This table collects r2SCAN results for the outward shift of the neighbours and density of states near the Fermi level of 17 point defects in crystals that contain lithium. I performed the calculations with VASP.

```
crystal	crystal structure	defect	mean outward shift of neighbours (Å)	DOS within 0.4 eV of the Fermi level (states/eV per atom)
LiGa	Fd-3m	Ga-on-Li antisite, cell of 32 atoms	-0.01	0.1
LiAl2Pt	Heusler	Al-on-Pt antisite, cell of 32 atoms	0.10	0.2
Li2CdGe	Heusler	Cd-on-Li antisite, cell of 32 atoms	0.13	0.2
LiGa2Pd	Heusler	Pd vacancy, cell of 31 atoms	-0.10	0.2
LiAl2Rh	Heusler	Al-on-Rh antisite, cell of 32 atoms	0.09	0.3
Li2InAg	F-43m	Li-on-In antisite, cell of 32 atoms	-0.04	0.3
LiHg	CsCl type	Hg vacancy, cell of 31 atoms	-0.03	0.3
Li2AlAg	F-43m	Ag-on-Li antisite (next to 4 Al and 4 Li), cell of 32 atoms	-0.02	0.3
Li2CdPd	Heusler	Pd vacancy, cell of 31 atoms	-0.04	0.3
LiMg2Pt	Heusler	Pt vacancy, cell of 31 atoms	0.05	0.3
LiPb	CsCl type	Pb vacancy, cell of 31 atoms	-0.16	0.3
LiPd2Sn	Heusler	Pd vacancy, cell of 31 atoms	-0.10	0.4
Na2Li4HgPb	P4/mmm	Hg vacancy, cell of 31 atoms	0.07	0.4
Li3In	I4/mmm	Li vacancy (site 2 of 2), cell of 31 atoms	-0.04	0.4
LiPd2Ge	Heusler	Pd-on-Ge antisite, cell of 32 atoms	0.12	0.4
LiCoAs	P4/nmm	As-on-Co antisite, cell of 24 atoms	0.08	0.5
LiPd7	Fm-3m	Pd vacancy (next to 12 Pd), cell of 31 atoms	-0.05	1.1
```

I find no clear relation between the density of states near the Fermi level and the outward shift of the neighbours in this set.